# Overview of transverse speed of sound, bulk modulus and density in crystals of space group Amm2

All 14 crystals of space group Amm2 in the table were calculated in UPET with PET-OMat-S, and the transverse speed of sound, bulk modulus and density given are the resulting values. Some of these crystals exist only on paper, and calculations like these do not show which of them can be made.

\begin{tabular}{lrrr}
\hline
crystal & transverse speed of sound (km/s) & bulk modulus (GPa) & density (g/cm³) \\
\hline
Ge3Pb4C & 1.451 & 41.83 & 7.392 \\
Ga4SbAsP2 & 2.855 & 59.32 & 4.691 \\
Si7Ge & 4.661 & 83.78 & 2.691 \\
GaCu4Ag2Sn & 1.785 & 96.87 & 8.955 \\
Th3Co3Sn2Pb & 2.009 & 104.46 & 11.244 \\
KHf2FeO6 & 2.878 & 132.98 & 6.486 \\
B8SbAsP6 & 5.838 & 137.97 & 3.827 \\
Zr4Ta2NiGe2 & 2.713 & 140.09 & 9.239 \\
TiVSi4 & 4.430 & 141.93 & 4.255 \\
Pd4Pt2Ge3 & 1.707 & 159.77 & 12.172 \\
Pd2Pt4Ge3 & 1.520 & 169.82 & 14.137 \\
TiNbAl3NiRu4 & 3.420 & 195.31 & 8.051 \\
W3MoSi7Ge & 4.086 & 205.46 & 9.150 \\
Nb3CN2 & 4.474 & 271.54 & 7.393 \\
\hline
\end{tabular}

Of all the entries, Pd2Pt4Ge3 comes out with the highest density (14.137 g/cm³) and Si7Ge with the lowest density (2.691 g/cm³). There is a general tendency here: where the density is higher, the transverse speed of sound is usually lower. This does not hold for Zr4Ta2NiGe2 and Ge3Pb4C. The density of Zr4Ta2NiGe2 is higher (9.239 g/cm³ against 7.392 g/cm³), but its transverse speed of sound of 2.713 km/s is higher than the 1.451 km/s of Ge3Pb4C. The same happens with W3MoSi7Ge and Ga4SbAsP2: W3MoSi7Ge has the higher density (9.150 g/cm³ vs 4.691 g/cm³), while its transverse speed of sound (4.086 km/s) is higher than that of Ga4SbAsP2 (2.855 km/s). The mean density is 5.365 g/cm³ for the 3 crystals that contain silicon and 8.508 g/cm³ for all the others. Ge3Pb4C and Nb3CN2 have almost the same density (7.392 g/cm³ and 7.393 g/cm³), but their transverse speed of sound differs clearly: 1.451 km/s against 4.474 km/s.